## Films that contain indium: band gap, electron affinity, ionisation energy and surface energy

For 8 films that contain indium, the band gap, electron affinity, ionisation energy and surface energy were calculated with PBEsol in VASP and are given in the table.

| crystal | crystal structure | film | band gap (eV) | electron affinity (eV) | ionisation energy (eV) | surface energy (J/m²) |
|---|---|---|---|---|---|---|
| In2O3(0001) | R-3c | 14.5 Å | 1.243 | 5.157 | 6.40 | 1.229 |
| AlIn2P3(010) | Cc | 3.5 Å | 2.133 | 3.397 | 5.53 | 0.564 |
| In2PN(110) | Pmc2_1 | 6.6 Å | 1.001 | 4.316 | 5.32 | 0.673 |
| Ga3In2P5(11-20) | R3m | 7.9 Å | 1.210 | 4.105 | 5.31 | 0.707 |
| GaInAs2(010) | Cm | 4.1 Å | 1.512 | 3.647 | 5.16 | 0.486 |
| GaIn4Sb5(11-20) | R3m | 9.1 Å | 0.669 | 3.923 | 4.59 | 0.434 |
| VInC2(11-20) | R3m | 8.5 Å | 0.160 | 3.987 | 4.15 | 1.678 |
| Sc2InN3(100) | C2/m | 14.4 Å | 0.277 | 3.841 | 4.12 | 2.226 |

The band gap mostly increases along with the ionisation energy. This does not hold for In2PN(110) and GaInAs2(010). The ionisation energy of In2PN(110) is higher, 5.32 eV against 5.16 eV, while its band gap is smaller, 1.001 eV against 1.512 eV.